The table below lists the densities of 13 crystals that contain carbon, which I calculated with PET-OMAD-S in UPET. Unlike the other columns, the mean atomic mass follows directly from the formula.

\begin{tabular}{lrrr}
\hline
crystal & structure & density (g/cm³) & mean atomic mass (u) \\
\hline
HfWSiC & R3m & 11.9 & 100.61 \\
HfNbC & R3m & 10.5 & 94.47 \\
Ge3Sn4C & P-43m & 5.9 & 88.09 \\
Hf2TaNbC4 & Imm2 & 12.2 & 84.86 \\
ZrTa2C3 & Immm & 11.8 & 81.53 \\
TiTa2CN2 & Pm & 11.2 & 74.97 \\
TaGeC2 & P6\_3mc & 8.8 & 69.40 \\
Ti2Nb2CN3 & I4/mmm & 6.9 & 41.95 \\
Ti5Mo2C3N4 & Imm2 & 6.4 & 37.38 \\
Si4C & R-3m & 2.6 & 24.87 \\
Si3C & C2/m & 2.6 & 24.07 \\
Si2GeCO8 & P3 & 2.7 & 22.40 \\
NaC & I4\_1/acd & 1.6 & 17.50 \\
\hline
\end{tabular}

Hf2TaNbC4 has the highest density in the table, 12.2 g/cm³, and NaC has the lowest density, 1.6 g/cm³. Sorting by density roughly sorts by mean atomic mass too, since higher densities tend to come with higher mean atomic masses. I note TiTa2CN2 against Ge3Sn4C as an exception: the density is 11.2 g/cm³ vs. 5.9 g/cm³, so the density of TiTa2CN2 is higher, while its mean atomic mass, 74.97 u, is lower than the 88.09 u I get for Ge3Sn4C. Although the atoms of Ge3Sn4C are heavier than those of TiTa2CN2, Ge3Sn4C is less dense. The reason is the volume per atom: 24.895 Å³ for Ge3Sn4C against 11.114 Å³ for TiTa2CN2. Density is mean atomic mass divided by that volume.